**The elastic constant C33, elastic constant C13 and lattice parameter a of crystals of space group R3**

The following table gives the elastic constant C33, elastic constant C13 and lattice parameter a of 9 crystals of space group R3. Every value in it was calculated with PET-OMAD-S+D3(BJ) in UPET 0.3.1.

| crystal | C33 (GPa) | C13 (GPa) | a (Å) |
|---|---|---|---|
| Ru4Si3Ge | 369.1 | 133.16 | 6.580 |
| Al4GaInN6 | 329.2 | 108.85 | 5.499 |
| AlGa5As4P2 | 157.3 | 35.27 | 6.754 |
| Li2NbBiO6 | 147.9 | 10.60 | 5.290 |
| Li2VBiO6 | 124.7 | 18.76 | 5.155 |
| Li2BiAsO6 | 105.2 | 19.70 | 5.154 |
| Li2BiPO6 | 105.1 | 11.69 | 5.021 |
| Li2BiSbO6 | 99.0 | 24.63 | 5.309 |
| YScCl6 | 23.3 | 4.57 | 6.479 |

Where the elastic constant C13 is higher, the elastic constant C33 is mostly higher as well. Not every pair fits. For Li2BiSbO6 and Li2NbBiO6 the elastic constant C13 is 24.63 GPa and 10.60 GPa, the elastic constant C33 99.0 GPa and 147.9 GPa, so Li2BiSbO6 has the lower elastic constant C33 in spite of its higher elastic constant C13.

If I average the elastic constant C13 over the 5 crystals that contain oxygen, I get 17.08 GPa. For the rest the mean is 70.46 GPa. Down the group, the elastic constant C13 goes up without a break: Li2BiPO6 11.69 GPa, Li2BiAsO6 19.70 GPa, Li2BiSbO6 24.63 GPa.